**Calculated minimum direct gap and effective electron mass for crystals of three elements**

Here are minimum direct gap and effective electron mass for 12 crystals of three elements. None of these are measured. They were calculated with r2SCAN+D3(BJ) in VASP. Before these calculations, the structures had been relaxed with PBEsol.

```
crystal,structure,minimum direct gap (eV),electron mass (mₑ)
Li2AgCl3,Immm,4.28,0.463
Li4GeO4,Cmcm,4.96,0.574
Ge2CO6,C222,4.18,0.475
CdSnO3,R32,1.19,0.185
Sn2CO6,C222,2.30,0.419
SiGe3O8,R-3,2.27,0.235
SiGeO4,P2_1,4.87,0.553
Al5Sb4As,R3m,0.80,0.155
LaCuO2,R-3m,2.76,0.725
Sn3PbO8,Cmmm,0.72,0.165
SiGe5N8,I-4,2.90,0.265
MgSiO3,C2/m,5.48,0.398
```

There is a tendency here. A larger minimum direct gap mostly means a larger effective electron mass. MgSiO3 and LaCuO2 are one exception. The minimum direct gap of MgSiO3 is larger (5.48 eV against 2.76 eV). But its effective electron mass is smaller (0.398 mₑ against 0.725 mₑ). Group the crystals. 3 of them contain tin, with a mean effective electron mass of 0.256 mₑ. The others give a mean of 0.427 mₑ.